## Computed volume per atom and density of crystals that contain nickel

Below are 9 crystals that contain nickel with their volume per atom and density. The values were calculated with PET-OMat-S, using UPET. The mean atomic mass in the table is not a calculated result. It follows from the formula.

\begin{tabular}{lrrr}
\hline
crystal & volume per atom (Å³) & mean atomic mass (u) & density (g/cm³) \\
\hline
Y4Mg2Ni2CuAg (Amm2) & 21.7 & 69.3 & 5.3 \\
Zr2NiPt (P4/mmm) & 17.7 & 109.1 & 10.2 \\
Nb2Al3Ni (P6\_3/mmc) & 15.0 & 54.2 & 6.0 \\
Al5NiPt (R3m) & 14.9 & 55.5 & 6.2 \\
MgNi4S6 (R-3) & 14.8 & 41.0 & 4.6 \\
Ti2NiMoSi4 (Pm) & 14.3 & 45.3 & 5.3 \\
NiWPb2O6 (Fm-3m) & 13.1 & 75.3 & 9.6 \\
FeNiB2 (Pmn2\_1) & 7.9 & 34.0 & 7.1 \\
CrNiB8 (P2/m) & 7.4 & 19.7 & 4.4 \\
\hline
\end{tabular}

Crystals with a larger volume per atom mostly have a higher mean atomic mass as well, though not without exceptions. An exception is Nb2Al3Ni: its volume per atom is larger than that of NiWPb2O6 (15.0 Å³ against 13.1 Å³), yet its mean atomic mass is lower (54.2 u against 75.3 u). The volume per atom is largest for Y4Mg2Ni2CuAg (21.7 Å³) and smallest for CrNiB8 (7.4 Å³).